Calculations with PET-MAD-S 1.6 in UPET gave the substitution energy, change in volume per atom and distance to the site's neighbours listed here for 13 point defects in crystals that contain magnesium.

```
crystal      crystal structure                                                               defect  substitution energy (eV)  change in volume (%)  mean distance to neighbours (Å)
Mg3Bi2                   P-3m1                                           Sb-doped, cell of 30 atoms                     1.714                  1.28                            3.234
Mg2Sc                 P6_3/mmc                                           Li-doped, cell of 24 atoms                     0.108                 −0.56                            3.222
MgIn3               Cu3Au type                                           Li-doped, cell of 32 atoms                    −0.538                 −0.66                            3.212
MgCd3                 P6_3/mmc                                           Hg-doped, cell of 24 atoms                    −0.030                  0.08                            3.098
MgZn2              cubic Laves                                           Sc-doped, cell of 24 atoms                    −0.837                  0.94                            3.032
Mg3Ag13                   P4mm                                           In-doped, cell of 32 atoms                    −0.022                  0.97                            2.965
MgAl7                     R-3m                                           Au-doped, cell of 32 atoms                    −1.377                 −1.70                            2.880
MgSc2Ga2                P4/mbm                                           Al-doped, cell of 30 atoms                    −0.359                 −1.34                            2.764
Mg2Cd4TeSe5               P3m1                                           Zn-doped, cell of 48 atoms                     1.382                 −0.60                            2.567
MgAl3B8                 P6/mmm                                           In-doped, cell of 48 atoms                     2.875                  1.70                            2.553
MgZn3O4                   P3m1                                           Bi-doped, cell of 32 atoms                     5.830                  3.80                            2.222
MgO                   wurtzite                                           Al-doped, cell of 36 atoms                     0.054                 −0.48                            1.804
MgZn2O3                  I-4m2  Al-doped, −2.4% biaxial strain in the (001) plane, cell of 30 atoms                    −0.932                 −1.24                            1.789
```

For substitution energy, the extremes were Bi-doped MgZn3O4 at 5.830 eV and Au-doped MgAl7 at −1.377 eV. As a tendency, crystals with a higher substitution energy also showed a larger change in volume per atom. One exception was Zn-doped Mg2Cd4TeSe5: its substitution energy was higher than that of Sc-doped MgZn2 (1.382 eV against −0.837 eV), yet its change in volume per atom was smaller (−0.60 % against 0.94 %). The defects carried no charge. Their energies assumed atoms were exchanged with the pure elements.